**The calculated mean nearest-neighbour distance, work function and density of states near the Fermi level of a set of films with (110) faces that contain carbon**

Using PBE in VASP, we calculated the mean nearest-neighbour distance, work function and density of states near the Fermi level of 18 films with (110) faces that contain carbon, and the results are collected in the table below.

| crystal | crystal structure | film | mean nearest-neighbour distance (Å) | work function (eV) | DOS within 0.2 eV of the Fermi level (states/eV per atom) |
|---|---|---|---|---|---|
| NbC(110) | zinc blende | 3.4 Å | 2.01 | 4.23 | 1.019 |
| TaC(110) | rock salt | 4.8 Å | 2.19 | 4.22 | 0.669 |
| NbVBC(110) | – | 8 Å, Nb at the surface | 2.08 | 4.07 | 0.376 |
| NbVC2(110) | P4/mmm | 8.7 Å | 2.08 | 3.82 | 0.563 |
| Ta2NbC3(110) | – | 10 Å, Nb at the surface | 2.17 | 3.79 | 0.365 |
| TaVC2(110) | P4/mmm | 6.5 Å | 2.10 | 3.78 | 0.680 |
| TiC(110) | rock salt | 9.2 Å | 2.08 | 3.76 | 0.373 |
| HfC(110) | rock salt | 9.9 Å | 2.23 | 3.53 | 0.305 |
| Ta2VC3(110) | I4/mmm | 4.4 Å | 2.10 | 3.47 | 0.461 |
| TiTaC2(110) | P4/mmm | 4.4 Å | 2.15 | 3.43 | 0.368 |
| ZrHf2C3(110) | – | 10 Å, Zr at the surface | 2.23 | 3.31 | 0.327 |
| ZrTaC2(110) | P4/mmm | 6.9 Å | 2.24 | 3.30 | 0.289 |
| HfTiCN(110) | P4/mmm | 9.0 Å | 2.15 | 3.22 | 0.257 |
| ZrTa2C3(110) | – | 10 Å, Zr at the surface | 2.20 | 2.91 | 0.342 |
| Hf6C5(110) | C2/m | 9.4 Å | 2.18 | 2.91 | 0.440 |
| Hf2CN(110) | P4/mmm | 4.6 Å | 2.21 | 2.64 | 0.336 |
| Zr2HfCN2(110) | I4mm | 9.2 Å | 2.20 | 2.56 | 0.203 |
| Zr5CN4(110) | I4/mmm | 6.9 Å | 2.24 | 2.53 | 0.266 |

Of all the crystals here, NbC(110) has the highest density of states near the Fermi level, at 1.019 states/eV per atom, and Zr2HfCN2(110) the lowest density of states near the Fermi level, at 0.203 states/eV per atom. As a loose trend, the density of states near the Fermi level is higher in those crystals whose work function is larger. The trend is not without exceptions. The work function of HfC(110) is larger than that of Hf6C5(110), 3.53 eV compared with 2.91 eV, but the density of states near the Fermi level of HfC(110) is lower: 0.305 states/eV per atom against 0.440 states/eV per atom. Among the 4 crystals that contain nitrogen, the mean density of states near the Fermi level comes to 0.266 states/eV per atom, whereas the other crystals average 0.470 states/eV per atom.